## Results for crystals of four elements: longitudinal speed of sound and Young's modulus

Listed here are longitudinal speed of sound and Young's modulus for 10 crystals of four elements. The values were obtained from calculations with r2SCAN in VASP.

```
crystal             longitudinal speed of sound (km/s)  Young's modulus (GPa)
Mg2Al3GaO8 (R-3m)                                  9.1                    263
Al3GaAs2P2 (Pm)                                    6.5                    124
Cu2HgSiTe4 (I-42m)                                 3.6                     63
Ca6SiGeO2 (P4/mmm)                                 6.9                    130
Mg2ScCuS4 (I-42m)                                  5.8                     52
Al3GaAs3P (R3m)                                    6.1                    118
SiGeSn2O8 (I-4m2)                                  7.5                    234
GaInAsP (Pmm2)                                     5.0                    101
Al3GaSbAs3 (Pm)                                    5.4                    102
Nb2Co2SiGe (P-4m2)                                 6.9                    288
```

- Crystals with a higher Young's modulus mostly have a higher longitudinal speed of sound as well.
- An exception is seen for GaInAsP and Mg2ScCuS4: GaInAsP has the higher Young's modulus of the two (101 GPa against 52 GPa), yet its longitudinal speed of sound is lower (5.0 km/s against 5.8 km/s).
- Averaged over the 3 crystals that contain oxygen, the longitudinal speed of sound is 7.8 km/s. The remaining crystals average 5.6 km/s.